Crystals of three elements: computed minimum direct gaps

I calculated the minimum direct gaps of 12 crystals of three elements with HSEsol in VASP. The results are in the table. These values rest on structures relaxed with HSE06. The mean atomic mass in the table is not a calculated result. It follows from the formula.

| crystal | structure | mean atomic mass (u) | minimum direct gap (eV) |
|---|---|---|---|
| Si3GeC2 | Cmc2_1 | 30.2 | 2.1 |
| Mg6SeS5 | P-62m | 32.1 | 4.1 |
| TiGeO3 | cubic perovskite | 33.7 | 3.1 |
| Ca6SeS5 | P-62m | 40.0 | 3.8 |
| InAlN2 | Pna2_1 | 42.5 | 2.8 |
| HfGeO3 | cubic perovskite | 59.8 | 2.8 |
| InBiO3 | Cm | 74.4 | 4.5 |
| KTlO | C2/m | 86.5 | 2.5 |
| Sr2MgSb2 | Cmc2_1 | 88.6 | 1.6 |
| Sr2HfSe4 | I4/mmm | 95.7 | 1.2 |
| Sc2GeTe4 | I-4m2 | 96.1 | 0.8 |
| HfPb2Se4 | I4/mmm | 129.8 | 0.8 |

The 3 crystals that contain hafnium have a mean minimum direct gap of 1.6 eV. For the others the mean is 2.8 eV. In most cases, the crystal with the larger minimum direct gap has the lower mean atomic mass. Compare InBiO3 with Si3GeC2: minimum direct gap 4.5 eV against 2.1 eV, mean atomic mass 74.4 u against 30.2 u. The minimum direct gap of InBiO3 is larger, and still its mean atomic mass is higher.